The table below lists the ionisation energy, surface energy and band gap of 16 films with (110) faces. I calculate all values with PBE in VASP 6.6.1.

```
crystal	crystal structure	film	ionisation energy (eV)	surface energy (J/m²)	band gap (eV)
GaP(110)	zinc blende	5.8 Å	5.407	0.79	0.50
GaAs(110)	zinc blende	22.4 Å	4.873	0.57	0.54
Pb2SeS(110)	P4mm	12.3 Å	4.520	0.15	1.21
BaTe(110)	rock salt	17.5 Å	3.936	0.50	1.31
AlP(110)	zinc blende	7.8 Å	5.770	0.88	1.43
CuBS2(110)	I-42d	7.1 Å	5.341	0.22	1.47
ZnTe(110)	zinc blende	10.9 Å	5.193	0.25	1.60
LiCuH2(110)	I-42d	7.5 Å	4.218	0.56	1.62
ZnSe(110)	zinc blende	12.2 Å	5.702	0.31	1.64
InP(110)	zinc blende	4.2 Å	5.399	0.46	1.83
ZnS(110)	zinc blende	5.8 Å	6.033	0.45	2.43
ScAsO4(110)	I4_1/amd	4.8 Å	7.876	0.66	3.18
SiO2(110)	I-4	18.8 Å	8.092	1.59	3.77
CsCl(110)	rock salt	7.5 Å	5.290	0.19	3.85
K2NaCl3(110)	I4/mmm	6.2 Å	6.301	0.10	4.82
K2SiF6(110)	Fm-3m	11.7 Å	8.283	0.18	6.70
```

- The ionisation energy is highest for K2SiF6(110), at 8.283 eV, and lowest for BaTe(110), at 3.936 eV.
- Crystals with a higher ionisation energy mostly have a larger band gap as well, though not without exception.
- Against this tendency, GaP(110) has a higher ionisation energy than LiCuH2(110) (5.407 eV against 4.218 eV) and yet a smaller band gap (0.50 eV against 1.62 eV).